# Films with (001) faces: ionisation energy, minimum direct gap, surface energy and electron affinity

This table gives the ionisation energy, minimum direct gap, surface energy and electron affinity of 8 films with (001) faces as calculated with AM05 in SIESTA.

| crystal | crystal structure | film | ionisation energy (eV) | minimum direct gap (eV) | surface energy (J/m²) | electron affinity (eV) |
|---|---|---|---|---|---|---|
| NaBr(001) | rock salt | 11.9 Å | 6.19 | 4.470 | 0.124 | 1.722 |
| RbReO4(001) | I4_1/a | 16.2 Å | 7.32 | 4.187 | 0.124 | 3.130 |
| PbF2(001) | Pnma | 3.9 Å | 6.58 | 4.623 | 0.232 | 2.171 |
| AgAsO2(001) | C2 | 6.3 Å | 5.04 | 2.460 | 0.308 | 2.682 |
| MgS(001) | rock salt | 12.9 Å | 5.30 | 3.048 | 0.504 | 2.688 |
| YNbO4(001) | P2/c | 7.9 Å | 6.92 | 3.565 | 0.959 | 3.474 |
| ZrHfO4(001) | P2_1 | 10.5 Å | 3.50 | 2.783 | 2.573 | 0.721 |
| Ta2ZnO6(001) | P4_2/mnm | 4.6 Å | 7.87 | 0.711 | 2.679 | 7.162 |

Splitting the table into the 5 crystals that contain oxygen and the rest gives mean surface energy values of 1.329 J/m² and 0.287 J/m². In most pairs of crystals, the one with the larger minimum direct gap has the lower surface energy. YNbO4(001) and AgAsO2(001) go against this tendency: YNbO4(001) has the larger minimum direct gap (3.565 eV against 2.460 eV), yet its surface energy is higher, 0.959 J/m² against 0.308 J/m².